For 10 films that contain ruthenium, the mean nearest-neighbour distance and surface energy were calculated with PET-OMAD-S using UPET 0.3.1. The results are collected in the following table.

| crystal | crystal structure | film | mean nearest-neighbour distance (Å) | surface energy (J/m²) |
|---|---|---|---|---|
| Ru2P(010) | Pnma | 3.8 Å | 2.3325 | 2.4 |
| PtRuSiGe(001) | P2_1 | 9.9 Å | 2.3920 | 1.8 |
| RuAs4(010) | P2_1/c | 10.2 Å | 2.4186 | 1.4 |
| IrRu3(100) | Imm2 | 4.0 Å | 2.4435 | 3.5 |
| Al4CuRu(101) | P4/mmm | 10.0 Å | 2.4586 | 1.2 |
| CuRu(10-10) | R-3m | 5.3 Å | 2.4943 | 2.3 |
| AgIrRu2(110) | Pmmm | 4.5 Å | 2.5291 | 2.0 |
| TiAlRu2(110) | P4/mmm | 8.5 Å | 2.5586 | 2.6 |
| TiNbRu2(110) | Heusler | 8.7 Å | 2.5994 | 2.2 |
| ScRu(110) | CsCl type | 11.2 Å | 2.7004 | 2.0 |

The surface energy and the mean nearest-neighbour distance do not appear to be related in any clear way here. The highest surface energy in the table belongs to IrRu3(100), at 3.5 J/m². The lowest belongs to Al4CuRu(101), at 1.2 J/m².